## Mean nearest-neighbour distance and minimum direct gap of single layers: calculated values

Calculated values of the mean nearest-neighbour distance and minimum direct gap are reported here for 8 single layers. All calculations were carried out in GPAW at the PBE level.

```
crystal      mean nearest-neighbour distance (Å)  minimum direct gap (eV)
TiO2                                       1.981                      2.9
AlInO3                                     1.986                      1.6
ZnGeCl6                                    2.353                      2.5
Al6TeSe3S2                                 2.435                      2.0
Ga4Te3Se2S                                 2.504                      0.2
ZnGeBr6                                    2.539                      1.5
HfTiSiGeTe8                                2.710                      0.6
ZnGeI6                                     2.803                      0.5
```

A tendency is seen for the mean nearest-neighbour distance to fall as the minimum direct gap rises: a larger minimum direct gap mostly goes with a smaller mean nearest-neighbour distance. Against the trend, a larger minimum direct gap is found for HfTiSiGeTe8 than for Ga4Te3Se2S (0.6 eV and 0.2 eV), whereas the mean nearest-neighbour distance of HfTiSiGeTe8 is larger: 2.710 Å, compared with 2.504 Å.

For TiO2 a minimum direct gap of 2.9 eV was obtained, the largest in the set, and for Ga4Te3Se2S one of 0.2 eV, the smallest. A mean minimum direct gap of 0.9 eV is found for the 3 crystals that contain tellurium, compared with 1.8 eV for the rest.